### Minimum direct gaps of crystals that contain zirconium

For 14 crystals that contain zirconium, the minimum direct gaps were calculated with TPSS in VASP 6.6.1 and are given in the table. Structures relaxed beforehand with LDA were used. The mean atomic mass column follows directly from the formula, not from the calculations.

\begin{tabular}{lrrr}
\hline
crystal & structure & minimum direct gap (eV) & mean atomic mass (u) \\
\hline
ZrSnS4 & Imma & 0.496 & 56 \\
ZrTi3O8 & P2/m & 2.192 & 30 \\
Zr2TiO6 & Immm & 2.035 & 36 \\
ZrO2 & fluorite & 4.047 & 41 \\
ZrSiGeO6 & P2 & 5.166 & 32 \\
BaSrZr2O6 & Fm-3m & 3.437 & 50 \\
ZrSi3O8 & P2/m & 1.409 & 25 \\
ZrSiO4 & I4\_1md & 3.181 & 31 \\
ZrHfO4 & Pmmn & 4.413 & 56 \\
Sr2ZrTiO6 & P4/mmm & 2.662 & 41 \\
Sr2ZrPbO6 & P4/mmm & 2.663 & 57 \\
ZrHf3O8 & P2/m & 4.019 & 63 \\
ZrGe3O8 & P2/m & 1.714 & 36 \\
ZrTiPb2O6 & Pmm2 & 2.309 & 65 \\
\hline
\end{tabular}

No clear relation between the minimum direct gap and the mean atomic mass is seen in this table. Among the crystals listed, the minimum direct gap is largest for ZrSiGeO6 at 5.166 eV and smallest for ZrSnS4 at 0.496 eV. Despite almost equal values of minimum direct gap, 4.047 eV for ZrO2 and 4.019 eV for ZrHf3O8, the mean atomic mass is 41 u for the one and 63 u for the other.